Crystals of space group P6/mmm and their densities

For this table we took 10 crystals of space group P6/mmm and ran revPBE calculations in the unnamed plane-wave code to get their densities. The mean atomic mass in the table was not a calculated result. It followed directly from the formula.

```
crystal  density (g/cm³)  mean atomic mass (u)
Fe                  8.76                    56
Nb                  8.23                    93
Zn                  6.73                    65
La                  5.97                   139
Ga                  5.84                    70
CrB2                5.21                    25
P                   3.54                    31
Ba                  3.35                   137
Sc                  2.95                    45
Sr                  2.50                    88
```

The highest density in the table belonged to Fe (8.76 g/cm³), and the lowest density belonged to Sr (2.50 g/cm³). Here density did not follow mean atomic mass in either direction in any clear way.